**Calculated minimum direct gaps of crystals of three elements**

For 9 crystals of three elements, the minimum direct gaps were calculated with HSE06@PBE in GPAW and are given in the table. Before these calculations, each structure was relaxed with PBEsol. The formula alone determines the mean atomic mass given in the table.

```
crystal    structure  mean atomic mass (u)  minimum direct gap (eV)
BaClF         P4/nmm                    64                      6.8
Li7NbO6           R3                    17                      6.1
NaYO2           R-3m                    36                      6.1
Na3TaS4        P-43m                    47                      4.6
Mg2Zn3Te5       Imm2                    88                      2.5
SnCS4           C2/m                    43                      1.7
Ga8As7P         P3m1                    70                      1.3
PtSnS          P2_13                   115                      1.3
Cd7HgTe8          Cm                   126                      1.3
```

On the whole, as minimum direct gap rises, mean atomic mass falls, with some departures. The tendency fails for BaClF and SnCS4. Although BaClF has the larger minimum direct gap (6.8 eV against 1.7 eV), its mean atomic mass is higher (64 u against 43 u).